Each row is one of 14 point defects in crystals that contain silicon, and the columns give the defect formation energy and density of states near the Fermi level. The numbers are calculated, using PBEsol as implemented in GPAW.

```json
[
  {"crystal": "CoNi3Si8", "crystal structure": "Pmmm", "defect": "C interstitial, cell of 25 atoms", "defect formation energy (eV)": 4.0, "DOS within 0.4 eV of the Fermi level (states/eV per atom)": 0.229},
  {"crystal": "Si3GeSnC3", "crystal structure": "P3m1", "defect": "C-on-Si antisite (site 1 of 3), cell of 32 atoms", "defect formation energy (eV)": 3.7, "DOS within 0.4 eV of the Fermi level (states/eV per atom)": 0.135},
  {"crystal": "Zr3Cu4Si2", "crystal structure": "P-62m", "defect": "Si vacancy, cell of 26 atoms", "defect formation energy (eV)": 3.6, "DOS within 0.4 eV of the Fermi level (states/eV per atom)": 0.532},
  {"crystal": "W3Si4Ge2", "crystal structure": "Fmm2", "defect": "Si vacancy (next to 5 Si and 5 W), cell of 26 atoms", "defect formation energy (eV)": 2.8, "DOS within 0.4 eV of the Fermi level (states/eV per atom)": 0.336},
  {"crystal": "Si7C", "crystal structure": "C2/m", "defect": "Si vacancy (site 1 of 7), cell of 31 atoms", "defect formation energy (eV)": 1.9, "DOS within 0.4 eV of the Fermi level (states/eV per atom)": 0.151},
  {"crystal": "Ti2SiGe", "crystal structure": "Pmmm", "defect": "Ti vacancy (site 2 of 2), cell of 31 atoms", "defect formation energy (eV)": 1.9, "DOS within 0.4 eV of the Fermi level (states/eV per atom)": 0.667},
  {"crystal": "SiGe2C", "crystal structure": "Pmn2_1", "defect": "C vacancy, cell of 31 atoms", "defect formation energy (eV)": 1.4, "DOS within 0.4 eV of the Fermi level (states/eV per atom)": 0.292},
  {"crystal": "Si2Ge5Sn", "crystal structure": "P3m1", "defect": "Ge vacancy (next to 3 Si and 1 Sn), cell of 31 atoms", "defect formation energy (eV)": 1.3, "DOS within 0.4 eV of the Fermi level (states/eV per atom)": 0.232},
  {"crystal": "Si6GeC3", "crystal structure": "Cm", "defect": "Si vacancy (site 6 of 6), cell of 29 atoms", "defect formation energy (eV)": 1.3, "DOS within 0.4 eV of the Fermi level (states/eV per atom)": 0.180},
  {"crystal": "Si3Ge2Sn", "crystal structure": "P3m1", "defect": "Si vacancy (next to 3 Si and 1 Sn), cell of 23 atoms", "defect formation energy (eV)": 1.1, "DOS within 0.4 eV of the Fermi level (states/eV per atom)": 0.275},
  {"crystal": "TiTaSi4", "crystal structure": "Amm2", "defect": "Ta vacancy, cell of 29 atoms", "defect formation energy (eV)": 1.1, "DOS within 0.4 eV of the Fermi level (states/eV per atom)": 0.306},
  {"crystal": "TiPt7Si8", "crystal structure": "Pm", "defect": "Ti-on-Pt antisite (site 3 of 7), cell of 32 atoms", "defect formation energy (eV)": 0.4, "DOS within 0.4 eV of the Fermi level (states/eV per atom)": 0.365},
  {"crystal": "Si2GeSn", "crystal structure": "P3m1", "defect": "Sn-on-Ge antisite, cell of 36 atoms", "defect formation energy (eV)": 0.1, "DOS within 0.4 eV of the Fermi level (states/eV per atom)": 0.085},
  {"crystal": "SiGe", "crystal structure": "Iba2", "defect": "Ge-on-Si antisite, cell of 32 atoms", "defect formation energy (eV)": -0.3, "DOS within 0.4 eV of the Fermi level (states/eV per atom)": 0.199}
]
```

The density of states near the Fermi level spans from 0.085 states/eV per atom for the Sn-on-Ge antisite in Si2GeSn up to 0.667 states/eV per atom for the Ti vacancy in Ti2SiGe. Sorting by density of states near the Fermi level tells you little about the defect formation energy. The two don't follow each other in any obvious way in this set. The C interstitial in CoNi3Si8 (0.229 states/eV per atom) and the Ge vacancy in Si2Ge5Sn (0.232 states/eV per atom) are close in density of states near the Fermi level. In defect formation energy they are clearly apart, at 4.0 eV and 1.3 eV.

We treat the defects as neutral, and the energies refer to exchanging atoms with the pure elements.